### Computed mean nearest-neighbour distance and band gap of crystals that contain oxygen

For 9 crystals that contain oxygen we calculated the mean nearest-neighbour distance and band gap with PBEsol in GPAW, and the table collects the results.

```
crystal     structure  mean nearest-neighbour distance (Å)  band gap (eV)
SrZrO3           Cmcm                                2.182          3.546
Sr2CaWO6        Fm-3m                                2.143          2.789
Li6MoO6           R-3                                1.930          2.514
ScBi3Se2O4       Amm2                                2.361          1.317
ZnIn4CdO8       F-43m                                2.123          1.099
Ge3CO8           Cmmm                                1.756          0.742
Pt2GeCO2           Pc                                1.744          0.593
BiO2         I4_1/amd                                2.217          0.000
ZrTiS2O2         Cmmm                                2.162          0.000
```

Of all the crystals here, ScBi3Se2O4 has the largest mean nearest-neighbour distance, at 2.361 Å, and Pt2GeCO2 has the smallest, at 1.744 Å. Sorting by mean nearest-neighbour distance tells you little about the band gap. The two don't follow each other in any obvious way in this set.